Below are 11 crystals that contain hafnium. Their density and volume per atom come from calculations with PET-OMAD-S in UPET 0.3.1. We did not calculate the mean atomic mass. It comes directly from the formula of each crystal.

| crystal | structure | density (g/cm³) | mean atomic mass (u) | volume per atom (Å³) |
|---|---|---|---|---|
| HfPd | Cmcm | 13.08 | 142.46 | 18.1 |
| Ba2HfTe4 | I4/mmm | 6.15 | 137.65 | 37.2 |
| Hf2S | P6_3/mmc | 11.41 | 129.68 | 18.9 |
| Hf2SnC | P6_3/mmc | 11.93 | 121.93 | 17.0 |
| HfTa3Si4 | Pmm2 | 10.77 | 104.21 | 16.1 |
| Hf2NbVSi4 | Pmmm | 8.13 | 76.65 | 15.6 |
| Ba2ZrHfS6 | P2_1/c | 5.07 | 73.67 | 24.1 |
| Hf3SnO8 | Pmm2 | 9.78 | 65.18 | 11.1 |
| Hf3GeO8 | P-43m | 9.71 | 61.34 | 10.5 |
| HfNbB4 | Pmmm | 9.28 | 52.44 | 9.4 |
| HfBe7 | P-6m2 | 4.76 | 30.20 | 10.5 |

The volume per atom is largest for Ba2HfTe4, at 37.2 Å³. It is smallest for HfNbB4, at 9.4 Å³. There is a trend in the table. Crystals with a larger volume per atom tend to have a higher mean atomic mass. Ba2ZrHfS6 does not fit the trend when compared with Hf2SnC. It has the larger volume per atom of the two (24.1 Å³ and 17.0 Å³). However, its mean atomic mass is lower (73.67 u and 121.93 u).